For 10 crystals that contain mercury, we calculated the density of states near the Fermi level and mean nearest-neighbour distance with r2SCAN, using VASP 6.6.1. The results are collected in the table below.

```
crystal         structure  DOS within 0.2 eV of the Fermi level (states/eV per atom)  mean nearest-neighbour distance (Å)
Y4CdAgHg2            R-3m                                                        0.6                               3.1584
HgCdTe2            P4/mmm                                                        0.4                               3.0353
Hg3SnTe2Se2          Pmmm                                                        0.3                               2.9564
CdHg2SnSe4           Pmmm                                                        0.2                               2.8711
HgPb2Te2Se         I4/mmm                                                        0.2                               2.8122
AuHgPd2           Heusler                                                        0.3                               2.8042
MnHgSi       half-Heusler                                                        0.3                               2.7031
Ni2HgGe           Heusler                                                        0.5                               2.6314
GaHg3N              Pm-3m                                                        0.5                               2.5825
HgPb2H6            I4/mmm                                                        0.2                               2.1056
```

At the top of the range in mean nearest-neighbour distance sits Y4CdAgHg2 with 3.1584 Å, and at the bottom HgPb2H6 with 2.1056 Å. The density of states near the Fermi level does not follow the mean nearest-neighbour distance in any clear way in this set.

The calculations do not establish that all of these crystals can be made, and a few of them exist only on paper.